Listed below are 18 crystals that contain selenium together with their elastic constant C11, density and elastic constant C44. These values were obtained from calculations with PET-MAD-S 1.6+D3(BJ) performed in UPET 0.3.1.

| crystal | C11 (GPa) | density (g/cm³) | C44 (GPa) |
|---|---|---|---|
| Zr4SeS7 (P3m1) | 136.28 | 4.01 | 10 |
| Sn3SeS5 (P3m1) | 125.97 | 4.70 | 11 |
| ZrHf2Se3S3 (P3m1) | 125.96 | 6.03 | 9 |
| TiSn2Se2S4 (P-3m1) | 124.78 | 4.62 | 10 |
| TiSnSe3S (P3m1) | 115.75 | 5.17 | 11 |
| SrSe (rock salt) | 109.36 | 4.57 | 24 |
| Ga4Se3S (P3m1) | 105.09 | 4.83 | 10 |
| Zn2TeSe (P3m1) | 91.38 | 5.57 | 22 |
| CdCu2SiSe4 (I-42m) | 87.66 | 5.50 | 34 |
| Mg2SeS (P-4m2) | 85.98 | 2.75 | 28 |
| ScBiTeSe2 (R3m) | 84.77 | 6.42 | 24 |
| Zn2CdHgSe4 (R3m) | 82.63 | 6.20 | 17 |
| Cd2SeS (P-4m2) | 81.99 | 5.24 | 21 |
| GaInSe2 (R3m) | 80.92 | 5.32 | 10 |
| In2SeS (P-3m1) | 73.82 | 5.09 | 10 |
| Bi4Te3Se3 (R-3m) | 67.55 | 7.63 | 20 |
| HgSe (zinc blende) | 55.74 | 7.93 | 19 |
| KNaSe (P4/nmm) | 37.47 | 2.57 | 9 |

A similar density did not imply a similar elastic constant C44: Zn2TeSe and CdCu2SiSe4, with 5.57 g/cm³ and 5.50 g/cm³, had an elastic constant C44 of 22 GPa and 34 GPa respectively. No clear relation between the density and the elastic constant C44 was evident in this table. Among the crystals in the table, 3 contain cadmium. Their mean elastic constant C44 was 24 GPa, while that of the others was 15 GPa.

The calculations themselves did not show that all the crystals were attainable, and some were known only as theoretical structures.